## Calculated elastic constant C11, shear modulus, transverse speed of sound and mean nearest-neighbour distance of crystals that contain titanium

Using MACE, I obtained the elastic constant C11, shear modulus, transverse speed of sound and mean nearest-neighbour distance of 18 crystals that contain titanium at the MACE-MPA-0 level. These calculated values are listed in the table.

| crystal | structure | C11 (GPa) | shear modulus (GPa) | transverse speed of sound (km/s) | mean nearest-neighbour distance (Å) |
|---|---|---|---|---|---|
| TiIrRuW | P4mm | 224.6 | 56.33 | 2.0 | 2.55 |
| YTiO3 | cubic perovskite | 375.8 | 81.77 | 4.0 | 2.11 |
| Ti2TaAlW4 | P4/mmm | 271.0 | 44.77 | 1.8 | 2.75 |
| TiPbSO2 | P4/mmm | 245.8 | 60.11 | 3.0 | 2.25 |
| SrTi2SnO6 | Fm-3m | 311.1 | 96.63 | 4.2 | 2.14 |
| Zr2TiMo2N5 | R-3m | 345.7 | 90.87 | 3.5 | 2.21 |
| Ti5NbN6 | P-3m1 | 456.8 | 155.72 | 5.1 | 2.12 |
| TiAlFeCo | F-43m | 315.2 | 111.71 | 4.2 | 2.52 |
| TiRu2Ge | P4/mmm | 399.0 | 108.42 | 3.4 | 2.63 |
| TiCo6Mo | P-6m2 | 342.1 | 90.20 | 3.2 | 2.49 |
| Ti4CuPd | P4/mmm | 130.3 | 19.57 | 1.9 | 2.61 |
| Ti2Al3C4 | P6_3/mmc | 427.4 | 127.28 | 5.8 | 2.04 |
| TiAlAg | I4mm | 186.1 | 53.74 | 3.0 | 2.77 |
| Ti2AlCo | P4/mmm | 176.4 | 42.51 | 2.9 | 2.68 |
| TiPd3 | Cu3Au type | 296.1 | 96.34 | 3.1 | 2.78 |
| Ca2TiSnO6 | P4/mmm | 291.1 | 92.15 | 4.5 | 2.11 |
| PbTiO3 | P4mm | 164.3 | 41.49 | 2.4 | 1.99 |
| TiTaCN | P4/mmm | 566.8 | 177.49 | 4.2 | 2.18 |

Crystals with a higher elastic constant C11 tend to have a higher shear modulus as well, although the trend is not strict. The trend breaks down for YTiO3 relative to SrTi2SnO6. Its elastic constant C11 is higher, at 375.8 GPa against 311.1 GPa, but its shear modulus is lower, at 81.77 GPa against 96.63 GPa.

I find the highest elastic constant C11 for TiTaCN (566.8 GPa) and the lowest elastic constant C11 for Ti4CuPd (130.3 GPa). Averaged over the 3 crystals that contain nitrogen, the elastic constant C11 is 456.4 GPa. For the other crystals the mean is 277.1 GPa.